Formation energy, density of states near the Fermi level and Fermi velocity of crystals that contain nitrogen

For 8 crystals that contain nitrogen, the formation energy, density of states near the Fermi level and Fermi velocity were calculated with PBE+rVV10L, using VASP 6.6.1, and the results are collected in the following table.

```json
[
  {"crystal": "MoN", "structure": "zinc blende", "formation energy (eV/atom)": -0.1473, "DOS within 0.2 eV of the Fermi level (states/eV per atom)": 1.0, "mean Fermi velocity (×10⁵ m/s)": 3.9},
  {"crystal": "MoN", "structure": "I4/mmm", "formation energy (eV/atom)": -0.2405, "DOS within 0.2 eV of the Fermi level (states/eV per atom)": 0.5, "mean Fermi velocity (×10⁵ m/s)": 4.7},
  {"crystal": "MoN", "structure": "WC type", "formation energy (eV/atom)": -0.4301, "DOS within 0.2 eV of the Fermi level (states/eV per atom)": 0.6, "mean Fermi velocity (×10⁵ m/s)": 6.2},
  {"crystal": "NbN", "structure": "zinc blende", "formation energy (eV/atom)": -0.7167, "DOS within 0.2 eV of the Fermi level (states/eV per atom)": 0.7, "mean Fermi velocity (×10⁵ m/s)": 3.8},
  {"crystal": "TaMoN2", "structure": "Pmm2", "formation energy (eV/atom)": -0.8478, "DOS within 0.2 eV of the Fermi level (states/eV per atom)": 0.4, "mean Fermi velocity (×10⁵ m/s)": 4.4},
  {"crystal": "NbN", "structure": "rock salt", "formation energy (eV/atom)": -0.9761, "DOS within 0.2 eV of the Fermi level (states/eV per atom)": 0.5, "mean Fermi velocity (×10⁵ m/s)": 8.1},
  {"crystal": "NbN", "structure": "NiAs type", "formation energy (eV/atom)": -1.1426, "DOS within 0.2 eV of the Fermi level (states/eV per atom)": 0.2, "mean Fermi velocity (×10⁵ m/s)": 4.4},
  {"crystal": "TaNbN2", "structure": "P-6m2", "formation energy (eV/atom)": -1.2123, "DOS within 0.2 eV of the Fermi level (states/eV per atom)": 0.2, "mean Fermi velocity (×10⁵ m/s)": 4.3}
]
```

- As the density of states near the Fermi level increases, the formation energy mostly increases too.
- Not every pair follows this pattern. For NbN (zinc blende) the density of states near the Fermi level is 0.7 states/eV per atom and for MoN (I4/mmm) it is 0.5 states/eV per atom, so NbN (zinc blende) has the higher density of states near the Fermi level, yet the formation energy of NbN (zinc blende), -0.7167 eV/atom, is lower than the -0.2405 eV/atom of MoN (I4/mmm).
- The formation energy ranges from -1.2123 eV/atom for TaNbN2 to -0.1473 eV/atom for MoN (zinc blende).